### Comparing point defects in crystals that contain zinc by change in volume per atom, distance to the site's neighbours, density of states near the Fermi level and substitution energy

The table below lists the change in volume per atom, distance to the site's neighbours, density of states near the Fermi level and substitution energy of 8 point defects in crystals that contain zinc. All values were calculated with PBEsol in Quantum ESPRESSO.

```
crystal     crystal structure                      defect  change in volume (%)  mean distance to neighbours (Å)  DOS within 0.4 eV of the Fermi level (states/eV per atom)  substitution energy (eV)
ZrZn2             cubic Laves  Nb-doped, cell of 24 atoms                −1.114                            3.007                                                      0.931                      0.51
LaZn                CsCl type  In-doped, cell of 32 atoms                 1.244                            3.297                                                      0.923                     −0.42
YZn                 CsCl type  Cu-doped, cell of 32 atoms                −0.130                            3.006                                                      0.909                      0.31
Ti2Zn                  I4/mmm  Cd-doped, cell of 27 atoms                 1.534                            2.857                                                      0.905                      0.54
ZrZnNi4                 F-43m  Hf-doped, cell of 24 atoms                −0.354                            2.789                                                      0.689                     −0.02
MgZn2             cubic Laves  Hf-doped, cell of 24 atoms                −0.093                            2.999                                                      0.307                     −0.30
ZnCu                     R-3m  Al-doped, cell of 32 atoms                 0.268                            2.600                                                      0.267                     −0.17
Hf2ZnCuSi4              P-4m2  Cd-doped, cell of 32 atoms                 1.450                            2.619                                                      0.176                      1.05
```

Of the crystals in the table, Nb-doped ZrZn2 has the highest density of states near the Fermi level, at 0.931 states/eV per atom, and Cd-doped Hf2ZnCuSi4 has the lowest, at 0.176 states/eV per atom. As a general tendency, the density of states near the Fermi level and the distance to the site's neighbours rise together: crystals whose density of states near the Fermi level is higher usually have a larger distance to the site's neighbours. This does not hold for Nb-doped ZrZn2 and In-doped LaZn. Although Nb-doped ZrZn2 has the higher density of states near the Fermi level of the two (0.931 states/eV per atom against 0.923 states/eV per atom), its distance to the site's neighbours is smaller, at 3.007 Å against 3.297 Å. The defect energies are given for neutral defects, with atoms exchanged with the pure elements.